Crystals of space group I-4m2: minimum direct gaps

Below are 8 crystals of space group I-4m2 with their minimum direct gaps. We computed them with HSE06@PBE, using GPAW. The structures were relaxed beforehand with PBE. The mean atomic mass was not computed. It is taken from each formula.

| crystal | minimum direct gap (eV) | mean atomic mass (u) |
|---|---|---|
| ZnCd2Te3 | 1.38 | 112 |
| ZnCd2Se3 | 1.45 | 88 |
| ZnCd2S3 | 2.20 | 64 |
| YTaSi2O8 | 5.52 | 38 |
| TaSi2AsO8 | 3.65 | 37 |
| Al3AsP2 | 2.60 | 36 |
| AlGa2N3 | 3.53 | 35 |
| RbAlH4 | 5.40 | 19 |

The largest minimum direct gap is found for YTaSi2O8 (5.52 eV), the smallest minimum direct gap for ZnCd2Te3 (1.38 eV). A higher mean atomic mass tends to go with a smaller minimum direct gap. YTaSi2O8 and AlGa2N3 break the trend. With 38 u, the mean atomic mass of YTaSi2O8 is higher than the 35 u of AlGa2N3. The minimum direct gap of YTaSi2O8 is larger, though: 5.52 eV against 3.53 eV. Crystals that contain cadmium (3 of them) average 1.68 eV in minimum direct gap, the rest 4.14 eV.